**Results for crystals of two elements: heat capacity at 300 K and elastic constant C12**

Calculated values of heat capacity at 300 K and elastic constant C12 follow for 8 crystals of two elements. Method: PET-OMAD-S. Program: UPET.

```
crystal               isobaric heat capacity at 300 K (J/(K·mol of atoms))  C12 (GPa)
In2Pd (antifluorite)                                                 25.28         68
TaRh (P4/mmm)                                                        24.47        117
Sr2Bi (I4/mmm)                                                       25.00         13
Rb2Se (antifluorite)                                                 25.18         10
AlAg (P-3m1)                                                         25.02         80
AlOs (CsCl type)                                                     22.45        186
SnSe (rock salt)                                                     25.72         17
Al3Ni2 (P-3m1)                                                       22.31         82
```

- The elastic constant C12 of AlOs is the highest in the set (186 GPa). The elastic constant C12 of Rb2Se is the lowest (10 GPa).
- Crystals with a higher heat capacity at 300 K mostly have a lower elastic constant C12.
- The trend fails for In2Pd and Sr2Bi. Of the two, In2Pd has the higher heat capacity at 300 K, at 25.28 J/(K·mol of atoms) against 25.00 J/(K·mol of atoms). Yet its elastic constant C12 of 68 GPa is higher than the 13 GPa of Sr2Bi.
- Grouped by whether they contain aluminium: mean elastic constant C12 is 116 GPa for the 3 that do and 45 GPa for those that do not.